Thallium-doped crystals and their gap between filled and empty levels, substitution energy and change in volume per atom

Unnamed-code calculations with r2SCAN supplied the gap between filled and empty levels, substitution energy and change in volume per atom of the 10 thallium-doped crystals tabulated below.

| crystal | crystal structure | defect | gap between filled and empty levels (eV) | substitution energy (eV) | change in volume (%) |
|---|---|---|---|---|---|
| WSi2 | P6_222 | Tl-doped, cell of 27 atoms | 0.000 | 3.6 | 3.3 |
| BaIn2O4 | P2_1/m | Tl-doped, cell of 28 atoms | 2.358 | 2.6 | 1.1 |
| Cs2LiYCl6 | Fm-3m | Tl-doped, cell of 40 atoms | 5.451 | 2.5 | -0.8 |
| ZnCdSi2As4 | I-4 | Tl-doped, cell of 40 atoms | 0.000 | 1.7 | 1.3 |
| CdP2 | Pna2_1 | Tl-doped, cell of 24 atoms | 0.000 | 1.4 | 2.0 |
| Y2CdS4 | spinel | Tl-doped, cell of 28 atoms | 0.000 | 1.4 | 1.6 |
| CdCuAgSiS4 | I-4 | Tl-doped, cell of 32 atoms | 0.000 | 1.3 | 1.5 |
| GaCuSe2 | I-42d | Tl-doped, cell of 32 atoms | 0.307 | 1.3 | 2.1 |
| InAg2BSe4 | I-4 | Tl-doped, cell of 32 atoms | 0.700 | 1.1 | 0.6 |
| In3AgP2Se2 | P-4m2 | Tl-doped, cell of 32 atoms | 0.322 | 1.1 | 0.4 |

The 4 crystals that contain cadmium have a mean gap between filled and empty levels of 0.000 eV. The others average 1.523 eV. A larger gap between filled and empty levels goes, on the whole, with a smaller change in volume per atom. Tl-doped GaCuSe2 runs against this tendency: its gap between filled and empty levels of 0.307 eV is larger than that of Tl-doped ZnCdSi2As4 (0.000 eV), yet its change in volume per atom, 2.1 %, is larger than the 1.3 % of Tl-doped ZnCdSi2As4. A further exception is Tl-doped BaIn2O4: its gap between filled and empty levels of 2.358 eV is larger than the 0.322 eV of Tl-doped In3AgP2Se2, yet its change in volume per atom of 1.1 % is larger than that of Tl-doped In3AgP2Se2 (0.4 %).